## Point defects in crystals that contain silver and their density of states near the Fermi level, distance to the site's neighbours and change in volume per atom

Below you'll find density of states near the Fermi level, distance to the site's neighbours and change in volume per atom for 7 point defects in crystals that contain silver. These are calculated values. I used VASP with r2SCAN.

| crystal | crystal structure | defect | DOS within 0.4 eV of the Fermi level (states/eV per atom) | mean distance to neighbours (Å) | change in volume (%) |
|---|---|---|---|---|---|
| Ag3Sb | Pmm2 | 4.17% Zn | 0.281 | 3.0025 | -0.1 |
| Al3CuAg | P3m1 | Li-doped, cell of 30 atoms | 0.268 | 2.6577 | -0.7 |
| Al3Ag | Cmmm | Cu-doped, cell of 32 atoms | 0.342 | 2.7836 | -1.3 |
| InAg3 | C2/m | 16.7% Pb | 0.272 | 3.1192 | 1.6 |
| Li2InAg | F-43m | Ni-doped, cell of 32 atoms | 0.329 | 2.6911 | -2.0 |
| CdAg | CsCl type | 25% Li | 0.249 | 2.8897 | -1.3 |
| Ag5Pb2O6 | P-31m | 16.7% In | 0.078 | 2.1939 | -1.6 |

- Change in volume per atom and distance to the site's neighbours tend to go together. Where the change in volume per atom is larger, the distance to the site's neighbours is usually larger too.
- The trend breaks for Li-doped Al3CuAg and Cu-doped Al3Ag. Their changes in volume per atom are -0.7 % and -1.3 %, their distances to the site's neighbours 2.6577 Å and 2.7836 Å. So Li-doped Al3CuAg has the larger change in volume per atom but a smaller distance to the site's neighbours.
- Of all these crystals, InAg3 with 16.7% Pb has the largest change in volume per atom and Ni-doped Li2InAg the smallest. The values are 1.6 % and -2.0 %.